**Calculated surface energy, mean nearest-neighbour distance and work function of films with (110) faces**

Values of surface energy, mean nearest-neighbour distance and work function were computed with PBEsol in GPAW for 8 films with (110) faces. They are listed below.

| crystal | crystal structure | film | surface energy (J/m²) | mean nearest-neighbour distance (Å) | work function (eV) |
|---|---|---|---|---|---|
| ReMoTe2S2(110) | Imm2 | 5.0 Å | 0.632 | 2.45 | 4.772 |
| AgAsPI(110) | Pmm2 | 8.2 Å | 0.079 | 2.44 | 5.184 |
| TaTe4(110) | P4/mcc | 13.8 Å | 0.294 | 2.83 | 3.991 |
| Ti2HgSn(110) | Pmmm | 9.7 Å | 1.245 | 2.87 | 4.307 |
| NaPb(110) | P4/mmm | 7.1 Å | 0.441 | 3.29 | 3.176 |
| Ta(110) | bcc | 18.5 Å | 2.615 | 2.80 | 4.838 |
| Cu(110) | fcc | 7.5 Å | 1.891 | 2.47 | 4.583 |
| SrB6(110) | Pm-3m | 14.8 Å | 3.057 | 1.88 | 4.939 |

Of all crystals in the table, NaPb(110) has the largest mean nearest-neighbour distance, at 3.29 Å. SrB6(110) has the smallest, at 1.88 Å. Crystals with a larger work function mostly have a smaller mean nearest-neighbour distance. The trend is broken by AgAsPI(110) and SrB6(110). With 5.184 eV, AgAsPI(110) has a larger work function than SrB6(110) with 4.939 eV, but the mean nearest-neighbour distance of AgAsPI(110) (2.44 Å) is larger than that of SrB6(110) (1.88 Å).